**Density and lattice parameter a for a set of crystals of space group I4/mmm that contain nitrogen**

The calculations used PET-MAD-S 1.6+D3(BJ) in UPET 0.3.1 and cover 7 crystals of space group I4/mmm that contain nitrogen. For each, the table gives the density and lattice parameter a.

```
crystal	density (g/cm³)	a (Å)
Sc3Al2N5	4.259	3.0648
Sc4AlN5	4.333	3.1181
YSc4N5	4.740	3.2312
Sc4GaN5	4.903	3.1360
Sc4InN5	5.308	3.1811
YSc2InN4	5.836	4.6524
Sc2InN3	5.877	3.2017
```

The lattice parameter a is largest for YSc2InN4 and smallest for Sc3Al2N5. On the whole, the lattice parameter a and the density rise together, with a larger lattice parameter a mostly matching a higher density. YSc4N5 and Sc4InN5 run against this tendency. YSc4N5 has the larger lattice parameter a of the two (3.2312 Å against 3.1811 Å), yet its density is lower (4.740 g/cm³ against 5.308 g/cm³). The series Sc4AlN5 3.1181 Å, Sc4GaN5 3.1360 Å, Sc4InN5 3.1811 Å replaces one element by the next one down its group. The lattice parameter a rises with each replacement.